Computed band gap, volume per atom and formation energy of crystals of space group R-3m that contain oxygen

The values of band gap, volume per atom and formation energy in the table come from r2SCAN calculations in the unnamed plane-wave code on 12 crystals of space group R-3m that contain oxygen. Unlike the other columns, the mean atomic mass depends only on the formula.

```
crystal,band gap (eV),volume per atom (Å³),mean atomic mass (u),formation energy (eV/atom)
KSbO2,0.3,16.59,48.2,-1.22
InCu3O2,0.0,15.74,56.2,-0.51
SrCaO2,3.9,15.43,39.9,-3.07
NaBiO2,1.3,15.03,66.0,-1.36
LuCuO2,2.8,14.47,67.6,-2.58
Cu3AgO2,0.9,14.11,55.1,-0.44
VSnO2,0.0,13.52,50.4,-1.88
Mg4Cd3O7,1.3,10.90,39.0,-2.18
NaMoO2,0.0,10.27,37.7,-1.81
NaWO2,0.0,10.26,59.7,-1.69
MgZn3O4,2.3,9.61,35.6,-1.89
Mg3ZnO4,4.1,9.40,25.3,-2.61
```

Despite a similar formation energy, -1.88 eV/atom for VSnO2 and -1.89 eV/atom for MgZn3O4, the two differ clearly in the band gap: 0.0 eV against 2.3 eV. Where the formation energy is higher, the band gap is usually smaller. An exception is Cu3AgO2, whose formation energy of -0.44 eV/atom is higher than that of VSnO2 (-1.88 eV/atom), while its band gap, 0.9 eV, is larger than that of VSnO2, 0.0 eV. Splitting the table, we find a mean band gap of 2.6 eV for the 3 crystals that contain magnesium and of 1.0 eV for all others.